A table of defect formation energy, maximum gap near the Fermi level and outward shift of the neighbours for point defects in crystals that contain platinum

In this example we look at 7 point defects in crystals that contain platinum. For each of them the table gives the defect formation energy, maximum gap near the Fermi level and outward shift of the neighbours, all calculated with PBE using CP2K 2026.2.

| crystal | crystal structure | defect | defect formation energy (eV) | max. gap near the Fermi level (eV) | mean outward shift of neighbours (Å) |
|---|---|---|---|---|---|
| PdPtS4 | – | Pd vacancy, sheet, cell of 35 atoms | 3.015 | 0.39 | -0.16 |
| PtSnSeS3 | Ima2 | S-on-Pt antisite, cell of 24 atoms | 2.847 | 0.59 | 0.08 |
| KPt2Se3 | R-3m | K vacancy, cell of 23 atoms | 2.719 | 0.87 | -0.02 |
| K2PtC2 | P-3m1 | Pt vacancy, cell of 29 atoms | 2.147 | 0.98 | 0.00 |
| PtSe2 | – | Pt-on-Se antisite, sheet, cell of 36 atoms | 1.460 | 1.38 | 0.01 |
| Rb2PtBr6 | Fm-3m | Br vacancy, cell of 35 atoms | 1.377 | 0.44 | -0.03 |
| PtS | P4_2/mmc | Pt vacancy, −0.75% biaxial strain in the (001) plane, cell of 31 atoms | 0.637 | 0.29 | -0.05 |

- There is a clear trend between the outward shift of the neighbours and the maximum gap near the Fermi level. On the whole, the crystals with a larger outward shift of the neighbours also show a larger maximum gap near the Fermi level.
- An exception can be found in the S-on-Pt antisite in PtSnSeS3 and the Pt vacancy in K2PtC2. With 0.08 Å, the S-on-Pt antisite in PtSnSeS3 has a larger outward shift of the neighbours than the Pt vacancy in K2PtC2 with 0.00 Å, yet its maximum gap near the Fermi level (0.59 eV) is smaller than the maximum gap near the Fermi level of the Pt vacancy in K2PtC2 (0.98 eV).
- Among the crystals listed, 3 contain selenium. Their outward shift of the neighbours averages 0.02 Å, compared with -0.06 Å for the others.

The defects considered are neutral, and each energy is given for atoms that are exchanged with the pure elements.